**Overview of degrees of spin polarisation near the Fermi level in crystals that contain osmium**

We ran WC calculations in FLEUR MaX-R8.1 for 6 crystals that contain osmium, and the table shows the resulting degrees of spin polarisation near the Fermi level. The structures used here were relaxed beforehand with PBE. Unlike the other columns, the mean atomic mass is worked out from the formula alone.

```
crystal            mean atomic mass (u)  degree of spin polarisation (%)
Li2NbOsO6 (R3)                    39.30                            44.13
Sr2OsGeO6 (Fm-3m)                 53.41                            60.13
Ba2CaOsO6 (Fm-3m)                 60.10                            71.95
Ba2ZnOsO6 (Fm-3m)                 62.63                            87.71
Ba2CdOsO6 (Fm-3m)                 67.33                            95.51
RuOs (Cmmm)                      145.65                            11.21
```

Knowing the mean atomic mass of a crystal here tells you little about its degree of spin polarisation near the Fermi level. The 3 crystals that contain barium have a mean degree of spin polarisation near the Fermi level of 85.06 %. The others average 38.49 %. If you sort by degree of spin polarisation near the Fermi level, Ba2CdOsO6 comes out on top with 95.51 %, while RuOs sits at the bottom with 11.21 %.